We calculated the density, mean nearest-neighbour distance and net spin moment per atom of 12 crystals that contain cobalt with PBE in VASP. The results are collected in the table. The mean atomic mass is derived from the composition and does not depend on the calculations.

| crystal | mean atomic mass (u) | density (g/cm³) | mean nearest-neighbour distance (Å) | net moment per atom (μB) |
|---|---|---|---|---|
| MgCdCo2O4 (P3m1) | 39.8 | 5.1 | 2.0072 | 0.755 |
| NdCoNi2B4 (Pm) | 45.5 | 7.1 | 1.9948 | 0.413 |
| AlCoNiRu (F-43m) | 61.4 | 8.3 | 2.5196 | 0.513 |
| MnZnCo4S8 (F-43m) | 43.8 | 4.6 | 2.2768 | 0.357 |
| TiCo3O6 (R3) | 32.1 | 5.6 | 1.9047 | 0.298 |
| Co4Pd (Immm) | 68.4 | 9.6 | 2.4404 | 1.434 |
| Co2RhRu (Cm) | 80.5 | 10.8 | 2.5453 | 0.771 |
| YCo5 (P6/mmm) | 63.9 | 7.7 | 2.4971 | 1.172 |
| Fe2Co3Cu3 (P-4m2) | 59.9 | 8.6 | 2.5054 | 1.295 |
| Co2CuAg (P3m1) | 72.3 | 9.2 | 2.5071 | 0.837 |
| AlCoMo6 (Pm-3) | 82.7 | 9.2 | 2.5288 | 0.077 |
| TiAlCo6 (P4/mmm) | 53.6 | 7.7 | 2.5105 | 0.792 |

In general, the mean atomic mass is higher where the mean nearest-neighbour distance is larger. The tendency fails for TiAlCo6 and Co4Pd. Although TiAlCo6 has the larger mean nearest-neighbour distance, 2.5105 Å against 2.4404 Å, its mean atomic mass of 53.6 u is lower than the 68.4 u of Co4Pd. Although the mean nearest-neighbour distance of AlCoNiRu (2.5196 Å) is close to that of AlCoMo6 (2.5288 Å), their mean atomic mass differs clearly: 61.4 u against 82.7 u. Among these crystals, the mean nearest-neighbour distance is largest for Co2RhRu, at 2.5453 Å, and smallest for TiCo3O6, at 1.9047 Å.